I run r2SCAN calculations in VASP for 14 crystals of space group Pmc2_1, and the table shows the resulting density of states near the Fermi level and formation energy. I include the mean atomic mass for comparison, but it comes straight from the formula, not from the calculations.

```
crystal  mean atomic mass (u)  DOS within 0.2 eV of the Fermi level (states/eV per atom)  formation energy (eV/atom)
Ta2SiGe                 115.7                                                       0.59                     -0.2055
Ta2SiC                  100.5                                                       0.29                     -0.1851
Hf2SiC                   99.3                                                       0.20                     -0.4350
PdPtSi2                  89.4                                                       0.23                     -0.6047
CoPtSi2                  77.5                                                       0.20                     -0.5983
NiPtSi2                  77.5                                                       0.24                     -0.5814
CoNiGe2                  65.7                                                       0.29                     -0.2066
VCrAs2                   63.2                                                       0.76                     -0.3013
Zr2SiC                   55.6                                                       0.23                     -0.5184
CoPdSi2                  55.4                                                       0.27                     -0.4816
Ni2SiGe                  54.5                                                       0.28                     -0.3587
ZrNiSi2                  51.5                                                       0.54                     -0.4010
VNi2Si                   49.1                                                       0.70                     -0.2698
CoNiSi2                  43.4                                                       0.31                     -0.4649
```

As a rule, though not a strict one, a crystal with a higher density of states near the Fermi level also has a higher formation energy. VCrAs2 and Ta2SiC go against this: VCrAs2 has the higher density of states near the Fermi level (0.76 states/eV per atom against 0.29 states/eV per atom), yet its formation energy is lower, -0.3013 eV/atom against -0.1851 eV/atom.

With one element going down a group (CoNiSi2 0.31 states/eV per atom, CoPdSi2 0.27 states/eV per atom, CoPtSi2 0.20 states/eV per atom), the density of states near the Fermi level falls step by step. Of the crystals in the table, 3 contain platinum. Their mean density of states near the Fermi level is 0.22 states/eV per atom, against 0.41 states/eV per atom for the others.